The table lists the shear modulus and maximum zone-centre phonon frequency without LO shift of 11 crystals that contain titanium, all calculated with PET-MAD-S 1.6 in UPET 0.3.1.

```
crystal	structure	shear modulus (GPa)	max. phonon at Γ, no LO shift (cm⁻¹)
TiNbRu2	Heusler	88.5	247
TiInRu2	P4/mmm	84.2	301
TiRuGe	P4/nmm	75.5	334
TiGe	P6_3/mmc	31.4	340
TiAg4S4	I-42m	14.0	407
ZrTi2NbSi8	Amm2	91.8	457
HfTiN2	C2	137.7	606
TiWPC	R3m	111.2	629
TiTa2NbC4	P2/m	163.9	678
TiO2	P4_2/mnm	117.4	781
TiSi4C5	I-4m2	121.8	891
```

Where the maximum zone-centre phonon frequency without LO shift was higher, the shear modulus was usually higher too. The tendency did not hold for TiAg4S4 and TiNbRu2. TiAg4S4 had a maximum zone-centre phonon frequency without LO shift of 407 cm⁻¹ and a shear modulus of 14.0 GPa, while TiNbRu2 had 247 cm⁻¹ and 88.5 GPa, so the higher maximum zone-centre phonon frequency without LO shift came with the lower shear modulus. Averaged over the 3 crystals that contain carbon, the shear modulus was 132.3 GPa. For the rest it was 80.1 GPa. No crystal in the table had a shear modulus above that of TiTa2NbC4, which was 163.9 GPa, or below that of TiAg4S4, which was 14.0 GPa.